**Transverse speed of sound and elastic constant C13 computed for a set of crystals of three elements**

We calculated the transverse speed of sound and elastic constant C13 of 9 crystals of three elements with PET-OMAD-S. The runs were done in UPET. The table below collects the results.

| crystal | transverse speed of sound (km/s) | C13 (GPa) |
|---|---|---|
| Cd2AsCl (R3m) | 1.310 | 14 |
| Ca2PI (R-3m) | 2.469 | 19 |
| Al5Sb4As (R3m) | 2.667 | 29 |
| Li2AlPb (P4/mmm) | 1.815 | 29 |
| Ga2InAs3 (P3m1) | 2.378 | 32 |
| CaCu2Si2 (I4/mmm) | 3.582 | 64 |
| BiVO4 (P4/nbm) | 2.560 | 108 |
| TiMo2N (P4/nmm) | 3.655 | 186 |
| WMoN2 (P-3m1) | 4.007 | 242 |

In most cases, the crystals with a higher transverse speed of sound also have a higher elastic constant C13. An exception appears for Ca2PI and Li2AlPb. Their transverse speeds of sound are 2.469 km/s and 1.815 km/s, so the transverse speed of sound of Ca2PI is higher. Their elastic constants C13 are 19 GPa and 29 GPa, so the elastic constant C13 of Ca2PI is lower.